**Crystals of space group P31m: band gap, lattice parameter c, density and volume per atom**

The following table collects calculated values of the band gap, lattice parameter c, density and volume per atom for 8 crystals of space group P31m. Each value was obtained with r2SCAN+rVV10, as implemented in the unnamed plane-wave code.

| crystal | band gap (eV) | c (Å) | density (g/cm³) | volume per atom (Å³) |
|---|---|---|---|---|
| Mg2Zn3CdSe3S3 | 1.94 | 6.6344 | 4.181 | 22.85 |
| Si2GeSn | 0.43 | 6.7055 | 4.304 | 23.87 |
| MgZn3Cd2Se3S3 | 1.54 | 6.6963 | 4.640 | 23.21 |
| Ge2SnSe3S3 | 0.60 | 6.0809 | 4.878 | 22.58 |
| MgCd3Co2O6 | 0.00 | 5.6075 | 5.782 | 13.77 |
| MgCd3Cu2O6 | 0.00 | 5.4660 | 5.916 | 13.67 |
| Zn3Hg3TeSe3S2 | 0.53 | 6.8617 | 6.715 | 25.28 |
| SiGe2Pb3C6 | 0.64 | 5.7200 | 8.231 | 14.58 |

The lattice parameter c ranges from 5.4660 Å for MgCd3Cu2O6 to 6.8617 Å for Zn3Hg3TeSe3S2. Ranked by volume per atom, the crystals fall into the very same sequence as when ranked by lattice parameter c. The 3 crystals that contain zinc have a mean lattice parameter c of 6.7308 Å. For the others, the mean is 5.9160 Å.